# Worked example: mean nearest-neighbour distance, formation energy, bulk modulus and density of crystals of space group P-3m1

The table below lists the mean nearest-neighbour distance, formation energy, bulk modulus and density of 8 crystals of space group P-3m1, all calculated with LDA in VASP.

| crystal | mean nearest-neighbour distance (Å) | formation energy (eV/atom) | bulk modulus (GPa) | density (g/cm³) |
|---|---|---|---|---|
| AlCo2Pb2 | 2.51 | 0.066 | 69 | 10.17 |
| CoAgSb2 | 2.60 | -0.093 | 111 | 8.98 |
| Y3Mg2Tl | 3.13 | -0.266 | 56 | 5.70 |
| LiAuSn2 | 2.70 | -0.341 | 44 | 8.69 |
| Si2SeS3 | 2.32 | -0.632 | 45 | 3.48 |
| Ba2TiNbS6 | 2.60 | -1.764 | 61 | 4.65 |
| Sc2VN3 | 2.13 | -2.031 | 275 | 5.14 |
| YSc2N3 | 2.27 | -2.199 | 208 | 5.13 |

The density ranges from 3.48 g/cm³ for Si2SeS3 up to 10.17 g/cm³ for AlCo2Pb2. Broadly speaking, where the formation energy is higher, the density is higher as well. Not every pair follows this. The density of Si2SeS3 (3.48 g/cm³) is lower than that of Sc2VN3 (5.14 g/cm³), even though Si2SeS3 has a higher formation energy, -0.632 eV/atom against -2.031 eV/atom.